We look at the density, band gap and volume per atom of 7 crystals that contain tellurium. The numbers are calculated, not measured. The method is PBE+D4, and the program is VASP 6.6.1. The mean atomic mass follows from the formula, not from the calculations.

```
crystal    structure  density (g/cm³)  mean atomic mass (u)  band gap (eV)  volume per atom (Å³)
PbTe       rock salt              8.2                   167           0.73                 33.74
MoTe2       P6_3/mmc              8.0                   117           0.68                 24.30
Bi4Te3          R-3m              8.5                   174           0.17                 33.85
Ge2Sb2Te5         Cm              6.1                   114           0.13                 30.95
SnTe       rock salt              6.5                   123           0.09                 31.28
PbTe       CsCl type              8.6                   167           0.00                 32.34
BiTe       rock salt              8.5                   168           0.00                 32.84
```

Crystals with a higher mean atomic mass mostly have a larger volume per atom as well. This is a tendency, not a strict rule. Compare MoTe2 with Ge2Sb2Te5. The mean atomic mass of MoTe2 is higher, 117 u against 114 u. But the volume per atom of MoTe2 is smaller, 24.30 Å³ against 30.95 Å³. The volume per atom is largest for Bi4Te3 (33.85 Å³). It is smallest for MoTe2 (24.30 Å³).